# Results for films with (100) faces: mean nearest-neighbour distance and surface energy

We computed the mean nearest-neighbour distance and surface energy of 11 films with (100) faces at the PET-OMAD-S level in UPET, and the table gathers the values.

```
crystal	crystal structure	film	mean nearest-neighbour distance (Å)	surface energy (J/m²)
ZrHf5N6(100)	C2/m	4.8 Å	2.198	2.97
VWN2(100)	Imm2	5.6 Å	2.007	2.82
WMoSi4(100)	Cmmm	4.6 Å	2.511	2.24
WMoN2(100)	Imm2	5.7 Å	2.072	1.91
HfO2(100)	P2_1/c	15.1 Å	2.036	1.78
PtSi(100)	Pnma	13.9 Å	2.396	1.62
TiSe(100)	Pnma	6.4 Å	2.473	1.45
LiZr(100)	P4/nmm	7.5 Å	2.941	1.19
LaAl2Pd2(100)	P4/nmm	6.6 Å	2.619	1.17
BaPd2As2(100)	I4/mmm	8.9 Å	2.643	0.69
Cd2HgSe2S(100)	Imm2	4.3 Å	2.514	0.26
```

- ZrHf5N6(100) has the highest surface energy in the table, at 2.97 J/m², and Cd2HgSe2S(100) has the lowest surface energy, at 0.26 J/m².
- Crystals with a higher surface energy tend to have a smaller mean nearest-neighbour distance, though not necessarily without exceptions.
- One departure concerns LiZr(100) and Cd2HgSe2S(100). With 1.19 J/m², LiZr(100) has a higher surface energy than Cd2HgSe2S(100) with 0.26 J/m², but its mean nearest-neighbour distance is larger: 2.941 Å compared with 2.514 Å.
- Splitting the table, we find a mean surface energy of 2.57 J/m² for the 3 crystals that contain nitrogen and of 1.30 J/m² for all others.